Minimum optical phonon frequency, mean nearest-neighbour distance, elastic constant C13 and elastic constant C11 across crystals of space group P-3m1

Listed are 17 crystals of space group P-3m1 with their minimum optical phonon frequency, mean nearest-neighbour distance, elastic constant C13 and elastic constant C11, as calculated with PBEsol in the unnamed code.

```
crystal     min. optical phonon at Γ (cm⁻¹)  mean nearest-neighbour distance (Å)  C13 (GPa)  C11 (GPa)
Hf2TiC2N                                106                                2.228     130.91        523
Zr2NbC2N                                145                                2.269     170.41        508
Nb2N3                                   150                                1.846     186.17        506
TiNb2Ru3                                 72                                2.666     197.25        321
Ti3SnPb2O9                             -169                                2.114     125.39        320
Ba3ZrNb2O9                               95                                2.208     125.60        297
LuGa2InO6                                77                                1.990     142.69        273
Co2RuSi6                                101                                2.287     146.08        262
Gd2O3                                   103                                2.297      99.39        246
AlCu2Ag                                  74                                2.583      90.31        180
Sc3Sb2S                                 100                                2.755      63.78        131
Y3Sb2S                                   89                                2.923      56.85        125
AgPtBi2                                  76                                2.823      61.90        118
La3Sb2S                                  75                                3.091      51.51        110
Li2AgHF2                                 41                                2.083      33.53        101
AgAuSn2                                  69                                2.802      54.70        101
BaCd2As2                                 55                                2.833      29.69         99
```

TiNb2Ru3 has the highest elastic constant C13 in the table, 197.25 GPa. The lowest elastic constant C13, 29.69 GPa, belongs to BaCd2As2. Crystals with a higher elastic constant C11 mostly have a higher elastic constant C13.

An exception: the elastic constant C11 of Hf2TiC2N is higher than that of TiNb2Ru3 (523 GPa against 321 GPa), whereas its elastic constant C13 is lower (130.91 GPa against 197.25 GPa). With almost equal elastic constant C11, 321 GPa for TiNb2Ru3 and 320 GPa for Ti3SnPb2O9, the two differ clearly in elastic constant C13: 197.25 GPa against 125.39 GPa. Of the crystals listed, 4 contain niobium. Their mean elastic constant C13 is 169.86 GPa, compared with 83.59 GPa for the others.

In the phonon table, a negative frequency stands for an imaginary one. Any structure that has such a frequency is not stable in this form.